**Calculated density, formation energy and mean nearest-neighbour distance of crystals of two elements**

We collect here the density, formation energy and mean nearest-neighbour distance of 6 crystals of two elements. Each value was computed with revPBE using SIESTA.

```
crystal               density (g/cm³)  formation energy (eV/atom)  mean nearest-neighbour distance (Å)
Al2Pt (antifluorite)              7.7                      -0.847                                2.595
Zn5Sn (R32)                       6.7                       0.147                                2.695
Mg2Zn (R32)                       3.2                      -0.010                                2.991
Mg2Zn (P-62m)                     3.2                      -0.017                                2.974
Na2Zn (I4/mcm)                    2.2                       0.061                                3.073
FeNi (CsCl type)                  7.9                       0.045                                2.500
```

Crystals with a higher density tend to have a smaller mean nearest-neighbour distance. Across the table, the density is highest for FeNi and lowest for Na2Zn. The two values are 7.9 g/cm³ and 2.2 g/cm³.